Calculations with GPAW at the HSE06@PBE level have now been completed for 10 crystals of space group R-3m, and the table gives their band gaps. These results rest on structures relaxed earlier with PBEsol. Unlike the other columns, the mean atomic mass comes from the formula and not from the calculations.

\begin{tabular}{lrr}
\hline
crystal & mean atomic mass (u) & band gap (eV) \\
\hline
HgPbO2 & 109.9 & 1.96 \\
NaLaSe2 & 80.0 & 2.92 \\
Ga2HgPb2O6 & 77.3 & 2.94 \\
BaHgF4 & 69.0 & 4.29 \\
RbYS2 & 59.6 & 3.33 \\
K4BeSb2 & 58.4 & 1.68 \\
K2BrCl & 48.4 & 5.81 \\
NaNbN2 & 36.0 & 2.10 \\
MgGeN2 & 31.2 & 3.61 \\
Li4NCl & 12.9 & 2.86 \\
\hline
\end{tabular}

No clear connection between band gap and mean atomic mass appears in these results. Ranked by band gap, K2BrCl stands at the top with 5.81 eV and K4BeSb2 at the bottom with 1.68 eV.